Films with (010) faces: computed density of states near the Fermi level and maximum atomic spin moment

Listed here are the density of states near the Fermi level and maximum atomic spin moment of 19 films with (010) faces. All values were obtained from r2SCAN calculations run in the unnamed plane-wave code. Prior to these calculations, the geometries were relaxed using another method, PBEsol.

```json
[
  {"crystal": "CoNiB(010)", "crystal structure": "Ima2", "film": "4.9 Å", "DOS within 0.2 eV of the Fermi level (states/eV per atom)": 0.7, "max. spin moment of an atom (μB)": 1.634},
  {"crystal": "MnFe2Co2(010)", "crystal structure": "Imm2", "film": "6.9 Å", "DOS within 0.2 eV of the Fermi level (states/eV per atom)": 0.8, "max. spin moment of an atom (μB)": 3.678},
  {"crystal": "FeNiB(010)", "crystal structure": "Ima2", "film": "7.5 Å", "DOS within 0.2 eV of the Fermi level (states/eV per atom)": 0.5, "max. spin moment of an atom (μB)": 2.756},
  {"crystal": "Fe3Co2Ni5B10(010)", "crystal structure": "–", "film": "7 Å, Co at the surface", "DOS within 0.2 eV of the Fermi level (states/eV per atom)": 0.4, "max. spin moment of an atom (μB)": 1.481},
  {"crystal": "Mn2Fe3Co5Ni5(010)", "crystal structure": "–", "film": "9 Å, Mn at the surface", "DOS within 0.2 eV of the Fermi level (states/eV per atom)": 0.9, "max. spin moment of an atom (μB)": 3.736},
  {"crystal": "Co2Pd4Si3(010)", "crystal structure": "Amm2", "film": "20.6 Å", "DOS within 0.2 eV of the Fermi level (states/eV per atom)": 0.4, "max. spin moment of an atom (μB)": 1.347},
  {"crystal": "Ti2Ru2SO7(010)", "crystal structure": "–", "film": "13 Å, S at the surface", "DOS within 0.2 eV of the Fermi level (states/eV per atom)": 0.5, "max. spin moment of an atom (μB)": 1.052},
  {"crystal": "Zr2Ti2VN5(010)", "crystal structure": "Imm2", "film": "4.4 Å", "DOS within 0.2 eV of the Fermi level (states/eV per atom)": 0.5, "max. spin moment of an atom (μB)": 1.033},
  {"crystal": "TaCrN2(010)", "crystal structure": "Cm", "film": "4.1 Å", "DOS within 0.2 eV of the Fermi level (states/eV per atom)": 0.5, "max. spin moment of an atom (μB)": 2.245},
  {"crystal": "Fe2Ni(010)", "crystal structure": "Immm", "film": "5.1 Å", "DOS within 0.2 eV of the Fermi level (states/eV per atom)": 1.0, "max. spin moment of an atom (μB)": 3.097},
  {"crystal": "CrW2MoN4(010)", "crystal structure": "Cm", "film": "4.2 Å", "DOS within 0.2 eV of the Fermi level (states/eV per atom)": 0.3, "max. spin moment of an atom (μB)": 1.374},
  {"crystal": "Fe2Co(010)", "crystal structure": "–", "film": "8 Å, Fe at the surface", "DOS within 0.2 eV of the Fermi level (states/eV per atom)": 0.6, "max. spin moment of an atom (μB)": 2.956},
  {"crystal": "FeNi3B4(010)", "crystal structure": "Amm2", "film": "5.7 Å", "DOS within 0.2 eV of the Fermi level (states/eV per atom)": 0.4, "max. spin moment of an atom (μB)": 1.990},
  {"crystal": "Fe3Ni5Pd2B10(010)", "crystal structure": "–", "film": "7 Å, Pd at the surface", "DOS within 0.2 eV of the Fermi level (states/eV per atom)": 0.3, "max. spin moment of an atom (μB)": 1.590},
  {"crystal": "MnFeP2(010)", "crystal structure": "Pmn2_1", "film": "15.5 Å", "DOS within 0.2 eV of the Fermi level (states/eV per atom)": 0.5, "max. spin moment of an atom (μB)": 2.762},
  {"crystal": "AlFeCo(010)", "crystal structure": "–", "film": "8 Å, Al at the surface", "DOS within 0.2 eV of the Fermi level (states/eV per atom)": 0.5, "max. spin moment of an atom (μB)": 2.716},
  {"crystal": "Mn3As2(010)", "crystal structure": "C2/m", "film": "3.5 Å", "DOS within 0.2 eV of the Fermi level (states/eV per atom)": 0.7, "max. spin moment of an atom (μB)": 3.513},
  {"crystal": "Mn2Fe2Co(010)", "crystal structure": "Cm", "film": "4.8 Å", "DOS within 0.2 eV of the Fermi level (states/eV per atom)": 0.8, "max. spin moment of an atom (μB)": 3.644},
  {"crystal": "Ti3CrN4(010)", "crystal structure": "C2/m", "film": "4.4 Å", "DOS within 0.2 eV of the Fermi level (states/eV per atom)": 0.4, "max. spin moment of an atom (μB)": 2.004}
]
```

Density of states near the Fermi level and maximum atomic spin moment follow each other loosely: the crystals with a higher density of states near the Fermi level are mostly those with a larger maximum atomic spin moment. A counterexample is given by CoNiB(010) and FeNiB(010). Although CoNiB(010) has the higher density of states near the Fermi level (0.7 states/eV per atom against 0.5 states/eV per atom), a smaller maximum atomic spin moment is obtained for it (1.634 μB against 2.756 μB). Averaged over the 5 crystals that contain manganese, the maximum atomic spin moment comes to 3.467 μB, while the other crystals give a mean of 1.948 μB. The largest maximum atomic spin moment in the table is found for Mn2Fe3Co5Ni5(010) (3.736 μB), and the smallest maximum atomic spin moment for Zr2Ti2VN5(010) (1.033 μB).